# Bismuth-doped crystals: substitution energy, distance to the site's neighbours and change in volume per atom

Here we collect the substitution energy, distance to the site's neighbours and change in volume per atom of 10 bismuth-doped crystals. The values come from calculations with PBEsol, run in VASP 6.6.1.

| crystal | crystal structure | defect | substitution energy (eV) | mean distance to neighbours (Å) | change in volume (%) |
|---|---|---|---|---|---|
| Zr2TaNbN4 | Pmm2 | Bi-doped, cell of 32 atoms | 6.386 | 2.3929 | 3.0 |
| Cs3Sb2Cl9 | P321 | Bi-doped, cell of 28 atoms | -0.358 | 2.6958 | 0.9 |
| Li5TiP3 | C2/c | Bi-doped, cell of 36 atoms | 3.216 | 2.6817 | 3.6 |
| Si3Sn2C | P3m1 | Bi-doped, cell of 24 atoms | 0.998 | 2.8739 | 0.1 |
| Al2CdSe4 | I-4 | Bi-doped, cell of 35 atoms | 2.203 | 2.8649 | 2.7 |
| ZnCdSe2 | P3m1 | Bi-doped, cell of 32 atoms | 2.552 | 2.7438 | 1.6 |
| Mn2CoNiSb2 | R3m | Bi-doped, cell of 24 atoms | 0.983 | 2.5607 | 1.1 |
| MgPb2 | P-6m2 | Bi-doped, cell of 24 atoms | 0.003 | 3.3506 | 0.2 |
| SnP | rock salt | Bi-doped, cell of 32 atoms | 0.516 | 2.8232 | 0.9 |
| Ta2NbN3 | P-62m | Bi-doped, cell of 36 atoms | 7.361 | 2.3508 | 3.1 |

The substitution energy tends to follow the change in volume per atom. When the change in volume per atom is larger, the substitution energy is mostly higher. Bi-doped Cs3Sb2Cl9 and Bi-doped Si3Sn2C break the pattern. The change in volume per atom is 0.9 % for Bi-doped Cs3Sb2Cl9 and 0.1 % for Bi-doped Si3Sn2C. The substitution energy is -0.358 eV for Bi-doped Cs3Sb2Cl9 and 0.998 eV for Bi-doped Si3Sn2C, so that of Bi-doped Cs3Sb2Cl9 is lower.

The defects are neutral. Their energies are for atoms exchanged with the pure elements.